We have now calculated the band gaps for 16 crystals that contain lead, using B3LYP in VASP 6.6.1, and the results are collected in the table. All geometries come from an earlier relaxation with r2SCAN. The mean atomic mass needs no calculation, since the formula fixes it.

```
crystal	structure	band gap (eV)	mean atomic mass (u)
GaPbBO4	Pnma	4.7	50.25
Mg5PbSe4S2	Cm	2.7	59.06
ScNbPb2O6	Amm2	4.3	64.83
ZrTiPb2O6	P4mm	4.1	64.95
ZrTiPb2O6	R3m	4.2	64.95
Mg5PbTeSe4S	Cm	2.7	67.02
TiSnPb2O6	R3m	4.2	67.70
PbZrO3	cubic perovskite	3.9	69.28
SrHf2PbO6	P4/mmm	4.9	74.78
SnPbO3	cubic perovskite	3.3	74.78
Mg5PbTe2Se4	Cm	3.0	74.98
Zr2HfPb3Se9	P3m1	1.2	112.89
SrPbTe2	R-3m	2.6	137.50
CdPbTe2	P3m1	1.7	143.70
CdPbTe2	Pmc2_1	1.8	143.70
CdPb3Te4	Imma	0.9	155.55
```

At the top end of the band gap column is SrHf2PbO6 (4.9 eV), and at the bottom end is CdPb3Te4 (0.9 eV). Where the mean atomic mass is higher, the band gap is usually smaller. Compare SrHf2PbO6 with Mg5PbSe4S2. The mean atomic mass is higher for SrHf2PbO6 (74.78 u against 59.06 u), but the band gap of SrHf2PbO6 is larger (4.9 eV against 2.7 eV).